### Computed Young's modulus and maximum zone-centre phonon frequency without LO shift across crystals that contain lanthanum

We calculate Young's modulus and maximum zone-centre phonon frequency without LO shift for 15 crystals that contain lanthanum with SevenNet-l3i5, using SevenNet, and list them below.

```
crystal            structure  Young's modulus (GPa)  max. phonon at Γ, no LO shift (cm⁻¹)
CaLaPd4As4              C2/m                  34.51                                232.45
LaFeSe3     cubic perovskite                  54.34                                175.26
LaMnZn2               P4/mmm                  66.59                                169.09
La4Se3N2                Pnnm                  70.52                                484.21
LaAlNiSb              Pmn2_1                  71.70                                331.75
La2CoO4               I4/mmm                 104.29                                577.03
LaTaS2O2                R-3m                 106.36                                626.42
LiLa2TaO6             P2_1/c                 123.62                                704.94
LaScO3                   R32                 132.37                                558.80
La2Hf2O7              Cmc2_1                 143.92                                752.41
La2LuScO6              P-6m2                 148.44                                594.07
LaTiAl2O6              P-3m1                 151.30                                688.12
KLaNb2O6              P4/mmm                 175.83                                628.93
La2Mn2O7               Fd-3m                 186.84                                537.61
LaYAl2O6              P4/mmm                 289.23                                746.43
```

Sorting by maximum zone-centre phonon frequency without LO shift roughly sorts by Young's modulus too: the higher the maximum zone-centre phonon frequency without LO shift, the higher the Young's modulus, on the whole. Exceptions exist, among them LiLa2TaO6 and La2Mn2O7. The maximum zone-centre phonon frequency without LO shift of LiLa2TaO6 is higher (704.94 cm⁻¹ versus 537.61 cm⁻¹), while its Young's modulus is lower (123.62 GPa versus 186.84 GPa). The maximum zone-centre phonon frequency without LO shift ranges from 169.09 cm⁻¹ for LaMnZn2 to 752.41 cm⁻¹ for La2Hf2O7. Crystals that contain oxygen (10 in the table) average 641.48 cm⁻¹ in maximum zone-centre phonon frequency without LO shift, against 278.55 cm⁻¹ for the others. The crystals La2Hf2O7 and LaYAl2O6 have nearly the same maximum zone-centre phonon frequency without LO shift, 752.41 cm⁻¹ and 746.43 cm⁻¹, but clearly different Young's moduli, 143.92 GPa and 289.23 GPa.